Below are 9 point defects in crystals that contain nitrogen. The maximum atomic spin moment and gap between filled and empty levels in the table come from PBE0 calculations run in the unnamed code. Before these calculations, the structures had been relaxed with PBE.

\begin{tabular}{lrrrr}
\hline
crystal & crystal structure & defect & max. spin moment of an atom (μB) & gap between filled and empty levels (eV) \\
\hline
Sc3InN4 & Pmm2 & Mn-doped, +2\% biaxial strain in the (001) plane, cell of 32 atoms & 3.50 & 2.32 \\
GaAlN2 & P3m1 & 12.5\% Mn, +2\% biaxial strain in the (0001) plane & 3.29 & 2.15 \\
AlGaIn2N4 & P3m1 & In vacancy (site 1 of 2), cell of 31 atoms & 0.67 & 1.77 \\
Si5GeN8 & I-4 & Si vacancy (site 2 of 2), cell of 27 atoms & 0.49 & 2.12 \\
TaAlN2O & Cc & W-doped, cell of 30 atoms & 0.27 & 2.40 \\
YSc2In2N5 & Immm & 4\% Si & 0.25 & 1.50 \\
Al2Ga3In3N8 & Cm & Hg-doped, cell of 32 atoms & 0.24 & 0.00 \\
AlN & zinc blende & Si-doped, cell of 54 atoms & 0.20 & 0.00 \\
ScInN2 & P4/mmm & Sc vacancy, cell of 31 atoms & 0.17 & 0.00 \\
\hline
\end{tabular}

There is a tendency for the gap between filled and empty levels to be larger where the maximum atomic spin moment is larger. Compare GaAlN2 with 12.5% Mn with W-doped TaAlN2O: at 3.29 μB against 0.27 μB, the maximum atomic spin moment of GaAlN2 with 12.5% Mn is larger, while its gap between filled and empty levels of 2.15 eV is smaller than the 2.40 eV of W-doped TaAlN2O.